The table lists the minimum direct gap and ionisation energy of 17 films that contain aluminium, calculated with r2SCAN+D3(BJ) in GPAW. The crystal structures were relaxed beforehand with PBE.

| crystal | crystal structure | film | minimum direct gap (eV) | ionisation energy (eV) |
|---|---|---|---|---|
| AlH3(11-20) | R-3c | 4.5 Å | 3.6 | 6.7 |
| AlN(110) | zinc blende | 14.0 Å | 3.4 | 5.8 |
| Al3AsP2(100) | Pmn2_1 | 3.9 Å | 2.7 | 6.2 |
| Al2GaP3(100) | I-4m2 | 7.8 Å | 2.1 | 5.9 |
| GaAlN2(11-20) | P3m1 | 4.8 Å | 1.9 | 5.7 |
| AlGa4P5(100) | Imm2 | 7.8 Å | 1.6 | 5.7 |
| Al3Ga2As3P2(100) | Imm2 | 8.0 Å | 1.5 | 5.6 |
| Al2Ga3As3P2(100) | Imm2 | 8.0 Å | 1.5 | 5.6 |
| Al2CS(11-20) | R3m | 6.9 Å | 1.5 | 5.0 |
| AlGa2As3(010) | Imm2 | 18.3 Å | 1.5 | 5.4 |
| AlGaSbAs(11-20) | P3m1 | 8.5 Å | 1.4 | 5.3 |
| AlGaTlP3(010) | Imm2 | 8.0 Å | 1.4 | 5.4 |
| GaAlAs2(11-20) | – | 10 Å, As at the surface | 1.4 | 5.4 |
| Al5Ga5As6P4(11-20) | – | 10 Å, P at the surface | 1.4 | 5.5 |
| AlB2AsP2(11-20) | P3m1 | 8.7 Å | 1.1 | 5.3 |
| Al5Ga5Sb4As6(11-20) | – | 10 Å, Sb at the surface | 0.9 | 4.9 |
| Al5In2N7(0001) | – | 15 Å, In at the surface | 0.5 | 2.6 |

Ionisation energy ranges from 2.6 eV for Al5In2N7(0001) to 6.7 eV for AlH3(11-20). Where the ionisation energy is higher, the minimum direct gap is mostly larger too. Compare AlGaTlP3(010) with Al2CS(11-20): ionisation energy 5.4 eV against 5.0 eV, minimum direct gap 1.4 eV against 1.5 eV. The ionisation energy of AlGaTlP3(010) is higher, yet its minimum direct gap is smaller.